The table lists the net spin moment per atom and formation energy of 9 crystals that contain yttrium. The values were calculated with PBEsol in VASP.

<table>
<tr><th>crystal</th><th>structure</th><th>net moment per atom (μB)</th><th>formation energy (eV/atom)</th></tr>
<tr><td>SrYTiB2O7</td><td>R3</td><td>0.08</td><td>-2.8473</td></tr>
<tr><td>Y2MnCrO6</td><td>P-6m2</td><td>0.70</td><td>-2.7221</td></tr>
<tr><td>SrYCoO4</td><td>Cmcm</td><td>0.13</td><td>-2.4931</td></tr>
<tr><td>GdYGe2</td><td>Amm2</td><td>1.79</td><td>-0.9477</td></tr>
<tr><td>YCrAsS</td><td>P4/nmm</td><td>0.00</td><td>-0.9312</td></tr>
<tr><td>GdYSi4</td><td>I-4m2</td><td>1.13</td><td>-0.6549</td></tr>
<tr><td>CeY2H9</td><td>P-3m1</td><td>0.09</td><td>-0.6100</td></tr>
<tr><td>YCo3Ni2</td><td>Cmmm</td><td>0.80</td><td>-0.1535</td></tr>
<tr><td>YRu3Pb2</td><td>P6/mmm</td><td>0.11</td><td>0.3096</td></tr>
</table>

- In this table, the formation energy and the net spin moment per atom show no clear relation.
- The table holds 3 crystals that contain oxygen. The mean formation energy is -2.6875 eV/atom for these and -0.4980 eV/atom for the rest.
- The lowest formation energy is found for SrYTiB2O7, with -2.8473 eV/atom. The highest is found for YRu3Pb2, with 0.3096 eV/atom.